We calculated net spin moment per atom, volume per atom and density for 10 crystals that contain oxygen with PBEsol, using VASP, and put the results in the table below. Just to be clear, the mean atomic mass comes from the formula, not from the calculations.

| crystal | structure | net moment per atom (μB) | volume per atom (Å³) | density (g/cm³) | mean atomic mass (u) |
|---|---|---|---|---|---|
| TiVO4 | Pmmm | 0.2 | 10.01 | 4.500 | 27.1 |
| SrCaMn2O6 | P4/mmm | 0.6 | 10.60 | 5.225 | 33.4 |
| Fe3SbO6 | R3 | 0.4 | 10.66 | 6.002 | 38.5 |
| LaAlFe2O6 | R3 | 0.0 | 10.78 | 5.754 | 37.4 |
| NiSnO3 | R3c | 0.0 | 10.89 | 6.875 | 45.1 |
| MnZn5O6 | P3m1 | 0.4 | 12.06 | 5.481 | 39.8 |
| Cd2FeAgO4 | P2/m | 0.5 | 12.40 | 7.576 | 56.6 |
| GdGaO3 | C2/m | 1.4 | 12.66 | 7.214 | 55.0 |
| SrFeAgO3 | P2/m | 0.5 | 14.47 | 5.725 | 49.9 |
| Ba2NdSbO6 | R-3 | 0.3 | 15.54 | 6.802 | 63.7 |

Ba2NdSbO6 has the largest volume per atom here, 15.54 Å³. At the other end is TiVO4, with 10.01 Å³. In most cases, a crystal with a higher mean atomic mass also has a larger volume per atom. One exception is Cd2FeAgO4 against SrFeAgO3: Cd2FeAgO4 has the higher mean atomic mass (56.6 u versus 49.9 u), but its volume per atom is smaller, 12.40 Å³ versus 14.47 Å³.